The table lists density and net spin moment per atom for 12 crystals that contain manganese. All values were calculated with LDA in GPAW 26.7.0.

| crystal | structure | density (g/cm³) | net moment per atom (μB) |
|---|---|---|---|
| MnSe | I-4m2 | 5.172 | 0.0 |
| Y2MnNiO6 | P-3m1 | 5.539 | 0.4 |
| Sr2TiMnO6 | P4/mmm | 5.644 | 0.3 |
| MnHg2Te3 | Cm | 7.464 | 0.0 |
| Mn6GaInC2 | Fm-3m | 8.303 | 0.7 |
| MnNi | CsCl type | 8.343 | 2.0 |
| Mn3Ge | Cu3Au type | 8.748 | 1.2 |
| MnFe | CsCl type | 8.910 | 1.4 |
| MnNi6Sn | P4/mmm | 9.784 | 0.5 |
| MnBi | NiAs type | 10.765 | 1.5 |
| MnPd3 | Cu3Au type | 11.248 | 1.0 |
| MnPt | CsCl type | 14.799 | 2.1 |

The table shows a tendency. As the net spin moment per atom grows, the density mostly grows as well. One exception is MnNi. Its net spin moment per atom of 2.0 μB exceeds the 1.0 μB of MnPd3. Its density, 8.343 g/cm³, is nevertheless lower than the 11.248 g/cm³ of MnPd3.

A calculated crystal need not be one that can be made. Several of these exist only on paper.